Calculated minimum optical phonon frequency, elastic constant C13 and electron mean free path at 300 K for crystals that contain copper

This log entry collects the minimum optical phonon frequency, elastic constant C13 and electron mean free path at 300 K of 7 crystals that contain copper, calculated at the PBEsol level in the unnamed plane-wave code.

```
crystal              min. optical phonon at Γ (cm⁻¹)  C13 (GPa)  electron mean free path at 300 K (nm)
TaCo2Cu (P4/mmm)                              145.87     204.38                                  39.83
Ti2GaCu (P4/mmm)                              137.56     120.40                                   5.05
CuPd3 (I4/mmm)                                129.27     169.23                                   9.93
Zr3Al3Cu2Pt (P-62m)                           119.77     111.62                                   5.18
AlCu2Ag (P4mm)                                116.36     128.83                                  15.22
NiCuRu2 (P3m1)                                104.37     150.01                                   5.45
AlCuPt2 (P3m1)                                 54.06     132.08                                  20.08
```

- There is a general tendency for a longer electron mean free path at 300 K to come with a higher elastic constant C13.
- Not every pair follows the tendency. The electron mean free path at 300 K of AlCu2Ag is longer than that of NiCuRu2 (15.22 nm versus 5.45 nm), while its elastic constant C13 of 128.83 GPa is lower than the 150.01 GPa of NiCuRu2.
- Also off the trend are AlCuPt2 and CuPd3. The electron mean free path at 300 K of AlCuPt2 is longer (20.08 nm against 9.93 nm), while its elastic constant C13 is lower than that of CuPd3 (132.08 GPa against 169.23 GPa).